Calculated values for crystals that contain chlorine, minimum direct gap and volume per atom

For 15 crystals that contain chlorine we calculated the minimum direct gap and volume per atom with rev-vdW-DF2, using VASP 6.6.1. The results are collected in the table below. Do not count the mean atomic mass among the computed results. It is fixed by the formula.

| crystal | minimum direct gap (eV) | mean atomic mass (u) | volume per atom (Å³) |
|---|---|---|---|
| Al2PCl (P3m1) | 0.91 | 30 | 28.018 |
| AgSbNCl (R3m) | 1.15 | 70 | 18.614 |
| GaInAsCl (R3m) | 1.17 | 74 | 29.020 |
| TiCl2F2 (Cmmm) | 1.23 | 31 | 22.737 |
| BiSeCl (P6_3mc) | 1.25 | 108 | 29.753 |
| SiH5CBrN2Cl2 (Pmm2) | 1.27 | 19 | 14.966 |
| InCl (Cmcm) | 1.39 | 75 | 29.152 |
| InCl (I4/mmm) | 1.59 | 75 | 33.333 |
| BiSCl (P6_3mc) | 1.63 | 92 | 28.013 |
| MoSiN2Cl4 (Amm2) | 1.87 | 37 | 25.177 |
| TlCl (Cmcm) | 2.29 | 120 | 30.179 |
| Sc2BiClO4 (P4/mmm) | 2.46 | 50 | 17.757 |
| AgPb4ClO4 (P4/n) | 2.49 | 104 | 21.455 |
| Na2CdCl2F2 (P4/mmm) | 3.69 | 38 | 24.127 |
| Mg3ICl5 (P31m) | 4.61 | 42 | 24.934 |

The largest minimum direct gap in the table belongs to Mg3ICl5, and the smallest minimum direct gap belongs to Al2PCl. In this table, minimum direct gap and mean atomic mass show no clear relation to each other. Compare BiSeCl (minimum direct gap 1.25 eV) with SiH5CBrN2Cl2 (minimum direct gap 1.27 eV). The minimum direct gap is nearly the same, yet the mean atomic mass is 108 u in one case and 19 u in the other.